### Change in volume per atom and distance to the site's neighbours for a set of point defects in crystals that contain copper

We calculated the change in volume per atom and distance to the site's neighbours of 17 point defects in crystals that contain copper with PBE in GPAW, and the table summarizes the results.

| crystal | crystal structure | defect | change in volume (%) | mean distance to neighbours (Å) |
|---|---|---|---|---|
| LiCuAu | Imma | 25% Al | -1.49 | 3.10 |
| ScInCu2O4 | P-3m1 | 25% Zn | 1.32 | 1.99 |
| Al5CuWMo | P4/mmm | Hf-doped, cell of 32 atoms | 1.72 | 2.78 |
| CuScO2 | P6_3/mmc | 25% P | 11.06 | 2.15 |
| Cu3TeS3Cl | Cm | 8.33% Cd, −1.6% biaxial strain in the (10-10) plane | 2.82 | 2.55 |
| Co2NiCu3 | P-3m1 | 25% Pd | 4.03 | 2.63 |
| Cu5AuSn6 | P-3m1 | 16.7% In | -0.87 | 2.79 |
| CuAuSn2 | P3m1 | 16.7% Li | -0.91 | 2.82 |
| Cu3Pt | Cu3Au type | 25% Pb | 4.44 | 2.75 |
| SrLaCuO4 | I4mm | 25% N | 0.47 | 2.19 |
| AlCo4CuSe8 | F-43m | 12.5% As | -0.49 | 2.38 |
| MgCuP | Pnma | 25% Se | 6.11 | 2.81 |
| Al3Cu2 | P-3m1 | 16.7% Sn | 7.52 | 2.95 |
| SrCuP | P6_3/mmc | 25% Cd | 5.99 | 2.43 |
| NiCu | R-3m | 25% Li | 1.02 | 2.53 |
| ZrCuSiAs | P4/nmm | Ta-doped, cell of 32 atoms | -0.81 | 2.73 |
| Al4CuRh | I422 | Cd-doped, cell of 24 atoms | 1.59 | 3.04 |

For this set of crystals, the change in volume per atom does not follow the distance to the site's neighbours in any obvious way.